# Work function and density of states near the Fermi level across films that contain aluminium

Below are 8 films that contain aluminium. For each one, the table shows the work function and density of states near the Fermi level that come out of our PW91 calculations in VASP 6.6.1. We take the crystal structures as relaxed beforehand with PBEsol, and compute everything here on top of them.

| crystal | crystal structure | film | work function (eV) | DOS within 0.2 eV of the Fermi level (states/eV per atom) |
|---|---|---|---|---|
| SrAlGa(11-20) | P-6m2 | 10.9 Å | 3.711 | 0.870 |
| Al2CoIr(110) | – | 8 Å, Al at the surface | 4.966 | 0.611 |
| Al2RhRu(110) | – | 10 Å, Al at the surface | 4.761 | 0.587 |
| ZnAl2Ga2Pt(010) | R3m | 6.3 Å | 4.481 | 0.469 |
| AlPt4Si3(100) | – | 11 Å, Al at the surface | 4.331 | 0.450 |
| MnAl2ReSn2(001) | P-4m2 | 18.3 Å | 4.587 | 0.412 |
| AlAg(11-20) | R-3m | 10.2 Å | 4.303 | 0.403 |
| Al2CoCu(100) | Pmn2_1 | 8.3 Å | 4.601 | 0.383 |

Of all these crystals, Al2CoCu(100) shows the lowest density of states near the Fermi level at 0.383 states/eV per atom, while SrAlGa(11-20) reaches 0.870 states/eV per atom, the highest density of states near the Fermi level here. Knowing the work function of a crystal here tells us little about its density of states near the Fermi level.